Using the unnamed code at the PBE+SOC level, we obtain the volume per atom and density of 10 crystals that contain oxygen, listed in the table. Unlike the other columns, the mean atomic mass results from the formula alone.

| crystal | volume per atom (Å³) | density (g/cm³) | mean atomic mass (u) |
|---|---|---|---|
| CuO (zinc blende) | 11.6 | 5.71 | 39.77 |
| ZrO2 (Pm) | 11.5 | 5.91 | 41.07 |
| BaTiO3 (P4mm) | 13.3 | 5.80 | 46.64 |
| MnO2 (CdI2 type) | 13.6 | 3.55 | 28.98 |
| GdO (CsCl type) | 13.9 | 10.32 | 86.62 |
| ZrO2 (P4_2/nmc) | 11.5 | 5.91 | 41.07 |
| BaZrO3 (cubic perovskite) | 15.1 | 6.07 | 55.31 |
| CuCrO2 (R3m) | 11.2 | 5.46 | 36.88 |
| Re2SnO4 (I4/mmm) | 15.0 | 8.78 | 79.30 |
| SrO (rock salt) | 17.5 | 4.91 | 51.81 |

The table shows a tendency for the density to increase with the mean atomic mass. A case that does not fit is the comparison of SrO (mean atomic mass 51.81 u, density 4.91 g/cm³) with ZrO2 (Pm) (mean atomic mass 41.07 u, density 5.91 g/cm³), where the higher mean atomic mass is accompanied by a lower density.

The lower density of SrO compared with ZrO2 (Pm) comes from the room its atoms take up. Its volume per atom is 17.5 Å³, that of ZrO2 (Pm) is 11.5 Å³, and this difference more than offsets the heavier atoms of SrO. GdO has the highest density in the table (10.32 g/cm³), and MnO2 has the lowest density (3.55 g/cm³).